# Cobalt-doped crystals: density of states near the Fermi level and substitution energy

Calculations with the unnamed plane-wave code at the PBE level furnish the density of states near the Fermi level and substitution energy of the 19 cobalt-doped crystals collected in the following table.

```
crystal      crystal structure                                                               defect  DOS within 0.4 eV of the Fermi level (states/eV per atom)  substitution energy (eV)
VMoN2                 P6_3/mmc                                           Co-doped, cell of 32 atoms                                                      0.423                      3.93
Li3Al2Pd3                 Pmm2                                           Co-doped, cell of 32 atoms                                                      0.463                      1.38
TiPt                      Pmma                                           Co-doped, cell of 32 atoms                                                      1.042                      1.32
Au                         fcc                                           Co-doped, cell of 27 atoms                                                      0.432                      0.86
NiPtSiGe                    Pm                                           Co-doped, cell of 32 atoms                                                      0.339                      0.49
CuAsS                     Pnma                                           Co-doped, cell of 24 atoms                                                      0.187                      0.43
AlNi                      R-3m                                           Co-doped, cell of 32 atoms                                                      0.553                      0.40
Os                         hcp                                           Co-doped, cell of 36 atoms                                                      0.634                      0.37
Ru                         fcc                                           Co-doped, cell of 27 atoms                                                      1.106                      0.29
Fe                      I4/mmm                                           Co-doped, cell of 32 atoms                                                      1.284                      0.17
KMn2As2                 I4/mmm                                           Co-doped, cell of 25 atoms                                                      0.558                      0.11
TiNi2PtSi4                  Pm                                           Co-doped, cell of 32 atoms                                                      0.570                      0.07
FeNi4                     I4/m                                           Co-doped, cell of 30 atoms                                                      1.146                      0.05
Cu2Sb                   P4/nmm  Co-doped, −1.5% biaxial strain in the (001) plane, cell of 24 atoms                                                      0.371                      0.04
FePd                      R-3m                                           Co-doped, cell of 32 atoms                                                      0.959                      0.02
Ni3PtSi2Ge2               Amm2                                           Co-doped, cell of 32 atoms                                                      0.264                     −0.09
LaCu2Si2                I4/mmm                                           Co-doped, cell of 25 atoms                                                      0.367                     −0.10
NiPtSi2                 Pmc2_1                                           Co-doped, cell of 32 atoms                                                      0.266                     −0.28
Hf3Ru2                  P6_3/m                                           Co-doped, cell of 30 atoms                                                      0.874                     −0.32
```

Knowing the substitution energy of a crystal in this set would tell one little about its density of states near the Fermi level. A mean density of states near the Fermi level of 1.130 states/eV per atom is found for the 3 crystals that contain iron, and one of 0.528 states/eV per atom for the remaining crystals.

The defect energies apply to neutral defects, atoms being exchanged with the pure elements.